**Volume per atom and density across crystals of three elements**

The table below collects the volume per atom and density for 13 crystals of three elements, computed with MACE-MPA-0 in MACE. Unlike the other columns, the mean atomic mass follows from the formula alone.

```
crystal    structure  volume per atom (Å³)  density (g/cm³)  mean atomic mass (u)
Ti2Co3Pt3       R-3m                  13.7           12.971                   107
BaPt4Si4        I4/m                  18.9           10.034                   114
TaNb6N7          R-3                  11.2            8.889                    60
NiMoP          P-62m                  12.9            7.958                    62
Ni3PdSi2       P-3m1                  11.8            7.920                    56
BaPd2As2      P4/mmm                  22.6            7.358                   100
TiNbGe2         Cmmm                  16.6            7.171                    72
DyNbO4          P2/c                  12.6            6.997                    53
SrZrO3          R-3c                  14.4            5.216                    45
Ge2TeS            Pm                  25.2            5.021                    76
LiLaO2          R-3m                  18.0            4.100                    44
LiTiS2          R-3m                  16.2            3.048                    30
Na3ScCl6      P2_1/c                  24.6            2.201                    33
```

Nothing in the table has a density above that of Ti2Co3Pt3, 12.971 g/cm³, or below that of Na3ScCl6, 2.201 g/cm³. Most of the time, the crystal with the higher density is also the one with the higher mean atomic mass. Take Ni3PdSi2 and Ge2TeS, though. The density of Ni3PdSi2 is higher, 7.920 g/cm³ to 5.021 g/cm³, but its mean atomic mass, at 56 u, is lower than the 76 u of Ge2TeS. Because density is mean atomic mass over volume per atom, heavier atoms can be offset by more space. That is what happens for Ge2TeS: its volume per atom is 25.2 Å³, against 11.8 Å³ for Ni3PdSi2, so it is the less dense of the two. Look also at TaNb6N7 and BaPd2As2. With 8.889 g/cm³ against 7.358 g/cm³, TaNb6N7 has the higher density, but its mean atomic mass of 60 u is lower than the 100 u of BaPd2As2, so this pair breaks the tendency as well. Even with heavier atoms, BaPd2As2 comes out less dense than TaNb6N7. Its atoms take up more room (22.6 Å³ against 11.2 Å³), and with density being mean atomic mass over volume per atom, that is what does it.